The values in the following table, the isotopically pure lattice thermal conductivity at 300 K, mean nearest-neighbour distance and density of 12 crystals of space group Imm2, were obtained from PET-OMat-S calculations in UPET.

```
crystal     lattice thermal conductivity at 300 K, single isotopes (W/(m K))  mean nearest-neighbour distance (Å)  density (g/cm³)
Al2Ga3Sb5                                                                 25                               2.6921              4.8
AlGa2Sb2As                                                                21                               2.5630              4.8
GaIn4As2P3                                                                17                               2.5626              4.8
Ga2InAs3                                                                  15                               2.5192              5.2
Al3Sb2P                                                                   30                               2.4937              3.7
SiGe5                                                                     42                               2.4492              4.7
Al2Ga3P5                                                                  36                               2.3824              3.3
Ga2Se2S                                                                    8                               2.3293              4.3
AlIn2N3                                                                   60                               1.9988              5.9
Al2Ga3N5                                                                  86                               1.9259              4.9
AlGa2N3                                                                  110                               1.9231              5.1
P3N5                                                                      71                               1.6754              3.5
```

The highest isotopically pure lattice thermal conductivity at 300 K belongs to AlGa2N3 (110 W/(m K)) and the lowest to Ga2Se2S (8 W/(m K)). The isotopically pure lattice thermal conductivity at 300 K and the mean nearest-neighbour distance largely run against each other: a higher isotopically pure lattice thermal conductivity at 300 K usually comes with a smaller mean nearest-neighbour distance. One exception is Al2Ga3Sb5, which has a higher isotopically pure lattice thermal conductivity at 300 K than Ga2Se2S (25 W/(m K) against 8 W/(m K)) but a larger mean nearest-neighbour distance (2.6921 Å against 2.3293 Å). The 4 crystals that contain nitrogen have a mean isotopically pure lattice thermal conductivity at 300 K of 82 W/(m K), against 24 W/(m K) for the others.